Table of band gap and mean nearest-neighbour distance for crystals that contain scandium

For 13 crystals that contain scandium, the band gap and mean nearest-neighbour distance were calculated at the PBE level using Quantum ESPRESSO. The results are collected in the following table.

```
crystal    structure  band gap (eV)  mean nearest-neighbour distance (Å)
ScVSi2        Pmn2_1            0.0                                2.488
Sc2CO          P-6m2            0.0                                2.197
ScCd3       P6_3/mmc            0.0                                3.067
Sc2NiSe4      spinel            0.0                                2.480
Sc3AlN4       I4/mmm            0.4                                2.163
ScInN2          Amm2            0.8                                2.263
Sc4GaInN6       Pmmm            1.0                                2.229
Sc3In2N5        Immm            1.1                                2.266
ScAlIn2N4      I-42m            1.6                                2.013
ScAlCu2O4       P2/m            2.0                                1.895
CuScO2          R-3m            2.2                                1.915
Sc3BiO6           R3            3.1                                2.108
ScAl3N4           Pm            3.5                                1.919
```

In general, the larger the mean nearest-neighbour distance, the smaller the band gap, although the trend is not strict. An exception: Sc3In2N5 has a larger mean nearest-neighbour distance than Sc2CO (2.266 Å and 2.197 Å), but the band gap of Sc3In2N5, 1.1 eV, is larger than that of Sc2CO, 0.0 eV. With mean nearest-neighbour distance values of 1.895 Å and 1.919 Å, ScAlCu2O4 and ScAl3N4 are almost equal in this respect. Their band gaps, 2.0 eV and 3.5 eV, differ clearly. As a rule, PBE underestimates band gaps compared with measurement. The calculations leave open whether each of these crystals can be made. Some exist only on paper.